# Crystals of three elements and their calculated band gaps

For 8 crystals of three elements we calculated the band gaps with HSE06 in VASP 6.6.1, and the table collects the results. We didn't compute the mean atomic mass. It is set by the formula of each crystal.

| crystal | structure | band gap (eV) | mean atomic mass (u) |
|---|---|---|---|
| KBaI3 | cubic perovskite | 4.0 | 111.4 |
| AlGa3P4 | Amm2 | 2.3 | 45.0 |
| GaAl3As4 | Pmm2 | 2.1 | 56.3 |
| GaBAs2 | P-4m2 | 1.2 | 57.6 |
| Ga3SbAs2 | Imm2 | 0.9 | 80.1 |
| KScS2 | P4/mmm | 0.9 | 37.0 |
| Na6ZnSb2 | C2/m | 0.0 | 49.6 |
| GaAlAs2 | P4/mmm | 0.0 | 61.6 |

Sorting by band gap tells you little about the mean atomic mass. The two don't follow each other in any obvious way in this set.